# Work function and surface energy in a set of films that contain molybdenum

For 8 films that contain molybdenum the calculated work function and surface energy are given below. The calculations used PBEsol and were run in Quantum ESPRESSO.

| crystal | crystal structure | film | work function (eV) | surface energy (J/m²) |
|---|---|---|---|---|
| ZrMoN2(11-20) | P-6m2 | 7.4 Å | 3.816 | 2.337 |
| TaMo(100) | Cmmm | 8.0 Å | 3.989 | 3.494 |
| Mo2C(001) | Pbcn | 5.2 Å | 4.223 | 3.195 |
| MoSn2(0001) | P6_222 | 9.9 Å | 4.259 | 1.250 |
| W2Mo(001) | I4/mmm | 4.7 Å | 4.275 | 4.530 |
| TaNb3Mo2(11-20) | P-3m1 | 4.6 Å | 4.531 | 2.696 |
| MoB2(10-10) | P6_3/mmc | 5.0 Å | 4.556 | 2.806 |
| MoP2(010) | Cmc2_1 | 11.1 Å | 4.840 | 1.592 |

The work function is largest for MoP2(010), with 4.840 eV, and smallest for ZrMoN2(11-20), with 3.816 eV. Sorting by surface energy does not bring the work functions into any recognisable order.